# On the volume per atom, minimum direct gap and effective electron mass of crystals that contain cadmium

The following table lists 12 crystals that contain cadmium together with their volume per atom, minimum direct gap and effective electron mass, values that were obtained from PBEsol calculations carried out in VASP. The mean atomic mass requires no calculation, since it is fixed by the chemical formula alone.

```
crystal,structure,volume per atom (Å³),minimum direct gap (eV),electron mass (mₑ),mean atomic mass (u)
Cs4CdPb3Br12,Im-3m,38.5,2.3,0.279,111.22
GaInCdTe4,P222,33.1,0.6,0.104,115.34
Cs2CdPbCl6,Fm-3m,31.6,3.2,0.331,79.81
Zn4Cd4Te7Se,P3m1,30.2,0.8,0.069,105.21
Cd4Te2SeS,P-42m,30.2,0.4,0.052,101.98
Cd4Pb2Se3S3,P3m1,29.4,1.1,0.283,99.76
ZnCd3Se4,P2_1,26.6,0.6,0.063,89.81
MgZnCd2Se4,Cm,26.3,1.0,0.099,78.80
Ce2CdHgO6,R32,15.1,2.0,2.329,68.92
SrCdS2O8,Amm2,13.3,3.3,0.520,32.68
MgZn4CdO6,C2,12.5,0.7,0.142,41.19
MgCdW2O8,P2,11.8,3.1,2.529,52.70
```

Looking across the table, the effective electron mass is mostly larger where the minimum direct gap is larger, even if this does not hold for every pair of crystals. An exception can be seen in Cs2CdPbCl6 compared with Ce2CdHgO6, since Cs2CdPbCl6 has a larger minimum direct gap (3.2 eV as opposed to 2.0 eV) but a smaller effective electron mass (0.331 mₑ as opposed to 2.329 mₑ). The comparison of Zn4Cd4Te7Se with GaInCdTe4 gives a further exception. Here the larger minimum direct gap belongs to Zn4Cd4Te7Se (0.8 eV, against 0.6 eV for GaInCdTe4), while the effective electron mass of Zn4Cd4Te7Se, at 0.069 mₑ, is smaller than the 0.104 mₑ found for GaInCdTe4. Of all the crystals listed, SrCdS2O8 shows the largest minimum direct gap (3.3 eV), while the smallest minimum direct gap belongs to Cd4Te2SeS (0.4 eV).